### A worked example: elastic constant C11 and mean nearest-neighbour distance in crystals of three elements

Here we look at 10 crystals of three elements. For each one, the elastic constant C11 and mean nearest-neighbour distance were computed with SevenNet-l3i5, using SevenNet, and the results are collected in the table.

```
crystal            C11 (GPa)  mean nearest-neighbour distance (Å)
BaCaAs (I4/mmm)        35.04                                3.088
AlIrO4 (I4_1md)       455.87                                1.905
Ti3InO6 (R3)          202.53                                2.002
KCuCl2 (P4/mmm)        43.18                                2.886
Cs3LuBr6 (Fm-3m)       30.06                                3.134
Ga5As4P (R3m)         109.45                                2.451
ScTaFe2 (Heusler)     253.90                                2.665
ZrCrN2 (P-6)          324.99                                2.061
Nb2CuPt (P4/mmm)      190.14                                2.641
Al2NiRu (P4/mmm)      256.42                                2.565
```

For elastic constant C11, the table runs from 30.06 GPa for Cs3LuBr6 up to 455.87 GPa for AlIrO4. As a rough rule, crystals with a higher elastic constant C11 tend to have a smaller mean nearest-neighbour distance. ScTaFe2 and Ga5As4P run against this tendency. ScTaFe2 has the higher elastic constant C11 of the two (253.90 GPa and 109.45 GPa), while its mean nearest-neighbour distance is larger (2.665 Å and 2.451 Å).